## Crystals of space group P2_1 and their calculated formation energy and density of states near the Fermi level

We calculated the formation energy and density of states near the Fermi level of 9 crystals of space group P2_1 using PBEsol as implemented in GPAW, and the results are collected in the following table. The mean atomic mass is not a calculated result but follows directly from the chemical formula.

| crystal | formation energy (eV/atom) | mean atomic mass (u) | DOS within 0.2 eV of the Fermi level (states/eV per atom) |
|---|---|---|---|
| Ru2SiC | 0.112 | 60.56 | 0.34 |
| Ru2SiPb | 0.051 | 109.36 | 0.66 |
| InNi2Sb | -0.052 | 88.49 | 0.49 |
| MnFeGe2 | -0.189 | 64.01 | 0.73 |
| CoNiGe2 | -0.272 | 65.72 | 0.51 |
| PdIrGe2 | -0.292 | 110.97 | 0.54 |
| Ni2SiGe | -0.344 | 54.53 | 0.37 |
| NiPdSi2 | -0.420 | 55.32 | 0.30 |
| NiMoSi2 | -0.446 | 52.70 | 0.40 |

- The density of states near the Fermi level is highest for MnFeGe2 (0.73 states/eV per atom) and lowest for NiPdSi2 (0.30 states/eV per atom).
- The density of states near the Fermi level and the mean atomic mass tend to increase together, so that crystals whose density of states near the Fermi level is higher mostly show a higher mean atomic mass.
- For MnFeGe2 and InNi2Sb the tendency does not hold. With 0.73 states/eV per atom, the density of states near the Fermi level of MnFeGe2 is higher than the 0.49 states/eV per atom of InNi2Sb, yet its mean atomic mass, 64.01 u, is lower than 88.49 u.
- Another case of this kind is NiMoSi2, whose density of states near the Fermi level of 0.40 states/eV per atom exceeds the 0.34 states/eV per atom of Ru2SiC, yet whose mean atomic mass of 52.70 u is lower than the corresponding 60.56 u.
- The 5 crystals that contain nickel have a mean density of states near the Fermi level of 0.41 states/eV per atom, while the remaining ones average 0.57 states/eV per atom.